## Calculated maximum gap near the Fermi level and defect formation energy of point defects in crystals that contain antimony

The table below lists the maximum gap near the Fermi level and defect formation energy of 12 point defects in crystals that contain antimony. All values were calculated with PBE in Quantum ESPRESSO.

| crystal | crystal structure | defect | max. gap near the Fermi level (eV) | defect formation energy (eV) |
|---|---|---|---|---|
| BiSbO4 | C2/c | Sb-on-Bi antisite, cell of 36 atoms | 2.291 | 0.017 |
| PbSb2O6 | P-31m | H interstitial, cell of 28 atoms | 1.793 | 0.933 |
| Rb2Mg2BiSb | P4mm | Sb-on-Bi antisite, cell of 24 atoms | 0.744 | −0.332 |
| BiSbTe3 | – | Bi-on-Te antisite (next to 1 Bi and 2 Sb), sheet, cell of 20 atoms | 0.644 | 0.974 |
| GeSb2Te4 | – | Sb vacancy (site 1 of 2), sheet, cell of 27 atoms | 0.514 | 0.986 |
| Al2SbP | P-4m2 | Sb vacancy, cell of 31 atoms | 0.506 | 2.387 |
| AlSb | zinc blende | Sb-on-Al antisite, cell of 32 atoms | 0.433 | 1.335 |
| Al2SbAs | R3m | Sb-on-Al antisite (next to 1 As and 3 Sb), cell of 28 atoms | 0.424 | 2.009 |
| Al3SbAs2 | Imm2 | Sb-on-Al antisite (next to 3 As and 1 Sb), cell of 30 atoms | 0.399 | 2.071 |
| Bi2Sb2Te3Se3 | – | Te vacancy (next to 3 Bi), sheet, cell of 19 atoms | 0.375 | 1.084 |
| BiSbTe2Se | – | Se vacancy (next to 4 Bi and 2 Sb), sheet, cell of 19 atoms | 0.306 | 1.861 |
| GeBiSbTe4 | – | Te vacancy (next to 3 Bi and 3 Ge), sheet, cell of 27 atoms | 0.298 | 1.865 |

The maximum gap near the Fermi level and the defect formation energy tended to move in opposite directions: where the maximum gap near the Fermi level was larger, the defect formation energy was usually lower. An exception to this tendency was the Sb vacancy in Al2SbP: its maximum gap near the Fermi level was larger than that of the Te vacancy in Bi2Sb2Te3Se3 (0.506 eV against 0.375 eV), yet its defect formation energy was higher (2.387 eV against 1.084 eV). The Sb-on-Al antisite in Al2SbAs and the Se vacancy in BiSbTe2Se also departed from the tendency: the maximum gap near the Fermi level of the Sb-on-Al antisite in Al2SbAs was larger (0.424 eV compared with 0.306 eV), but its defect formation energy (2.009 eV) was higher than the defect formation energy of the Se vacancy in BiSbTe2Se (1.861 eV). Although the maximum gap near the Fermi level of the Sb vacancy in GeSb2Te4, 0.514 eV, was close to that of the Sb vacancy in Al2SbP, 0.506 eV, their defect formation energy differed markedly, at 0.986 eV and 2.387 eV. The defect energies were calculated for neutral defects, with atoms exchanged against the pure elements.